Table of effective hole mass and mean nearest-neighbour distance for crystals that contain oxygen

This table gives the effective hole mass and mean nearest-neighbour distance of 12 crystals that contain oxygen. The values are results of calculations with PBEsol in SIESTA. Unlike the other columns, the mean atomic mass requires no calculation. The formula determines it.

| crystal | structure | hole mass (mₑ) | mean nearest-neighbour distance (Å) | mean atomic mass (u) |
|---|---|---|---|---|
| Bi2SeCl2O | P-4m2 | 0.637 | 2.8301 | 97.3 |
| LuYO3 | P3m1 | 0.853 | 2.2354 | 62.4 |
| YTaO4 | Cmmm | 2.277 | 2.0198 | 55.6 |
| Ta2MoO8 | Cmm2 | 2.354 | 1.8884 | 53.3 |
| CaLa2SiO6 | R-3 | 1.496 | 1.9753 | 44.2 |
| ScAlIn2O6 | R3 | 1.579 | 1.9953 | 39.8 |
| ZrGeO4 | P2_1/c | 1.850 | 1.9406 | 38.0 |
| NaLiNb2O6 | R3 | 2.638 | 1.9682 | 31.2 |
| NbAlO4 | I-4m2 | 2.485 | 1.9339 | 30.6 |
| CaTiO3 | I4/mcm | 1.925 | 2.0364 | 27.2 |
| LiGaO2 | I4_1/amd | 1.417 | 1.9798 | 27.2 |
| Na4SiGeO6 | Cm | 3.735 | 1.8898 | 24.1 |

The effective hole mass and the mean nearest-neighbour distance tend to move in opposite directions. Where the effective hole mass is larger, the mean nearest-neighbour distance is mostly smaller. YTaO4 is an exception. Its effective hole mass is larger than that of CaLa2SiO6 (2.277 mₑ against 1.496 mₑ). Yet its mean nearest-neighbour distance, 2.0198 Å, is larger than that of CaLa2SiO6, 1.9753 Å.